## Crystals that contain cadmium: transverse speed of sound and Young's modulus

For 6 crystals that contain cadmium, the transverse speed of sound and Young's modulus were calculated with rVV10, using the unnamed code. The results are gathered in the table below.

| crystal | structure | transverse speed of sound (km/s) | Young's modulus (GPa) |
|---|---|---|---|
| SrCdPF | P4/nmm | 2.4 | 72 |
| CaCdPF | P4/nmm | 2.3 | 64 |
| La2MnCdO6 | R-3 | 2.3 | 98 |
| ZnCdC2N4 | P-3m1 | 2.3 | 62 |
| ZnCdC2N4 | R-3m | 2.2 | 60 |
| CdTe | rock salt | 1.7 | 50 |

- The transverse speed of sound ranges from 1.7 km/s for CdTe to 2.4 km/s for SrCdPF.
- If we compare the Young's modulus with the transverse speed of sound, we see a general tendency for a higher Young's modulus to come with a higher transverse speed of sound.
- An exception is La2MnCdO6. Its Young's modulus (98 GPa) is higher than that of SrCdPF (72 GPa), while its transverse speed of sound (2.3 km/s) is lower than that of SrCdPF (2.4 km/s).